The table lists gap between filled and empty levels and outward shift of the neighbours for 15 point defects in crystals that contain cadmium. All values were calculated with r2SCAN in the unnamed code.

| crystal | crystal structure | defect | gap between filled and empty levels (eV) | mean outward shift of neighbours (Å) |
|---|---|---|---|---|
| Cd3Hg2Se2S3 | R3m | Se vacancy (next to 4 Cd), cell of 39 atoms | 0.5 | -0.30 |
| HgCdTe2 | Cm | Hg vacancy (site 2 of 3), cell of 35 atoms | 0.0 | -0.27 |
| ZnCd5Hg2Se8 | Cm | Se vacancy (site 2 of 8), cell of 31 atoms | 1.3 | -0.23 |
| ZnCdSn2As4 | I-4 | Zn vacancy, cell of 39 atoms | 0.0 | -0.23 |
| CdSiSnO5 | C2/c | Si-on-Sn antisite, cell of 48 atoms | 2.8 | -0.22 |
| Cd4Hg2Se5S | Cm | Cd vacancy (site 1 of 4), cell of 35 atoms | 0.0 | -0.22 |
| Zn3CdO4 | P3m1 | O vacancy (site 3 of 8), cell of 47 atoms | 0.5 | -0.18 |
| Zn5Cd5Te8S2 | Cm | Zn vacancy (site 5 of 5), cell of 39 atoms | 0.0 | -0.14 |
| Cd5Se4S | Imm2 | S-on-Se antisite (site 2 of 2), cell of 30 atoms | 1.1 | -0.09 |
| Zn2Cd2SeS3 | R3m | S-on-Se antisite, cell of 32 atoms | 1.7 | -0.08 |
| Cd3TeSe2 | Cmc2_1 | Se-on-Cd antisite (next to 3 Se and 1 Te), cell of 36 atoms | 1.0 | 0.08 |
| MgCdSn2O6 | R3 | Cd-on-Mg antisite, cell of 40 atoms | 2.3 | 0.11 |
| Mg4ZnCdO6 | Pm | Mg vacancy (site 2 of 4), cell of 23 atoms | 0.0 | 0.14 |
| Zn3CdHg3Te7 | R3m | Hg-on-Zn antisite (site 2 of 3), cell of 42 atoms | 0.3 | 0.15 |
| Mg2ZnCdO4 | Cm | Zn vacancy, cell of 31 atoms | 0.0 | 0.27 |

In this table, gap between filled and empty levels and outward shift of the neighbours show no clear relation. Of the crystals listed, 3 contain tin. For them the gap between filled and empty levels averages 1.7 eV. The remaining crystals average 0.5 eV.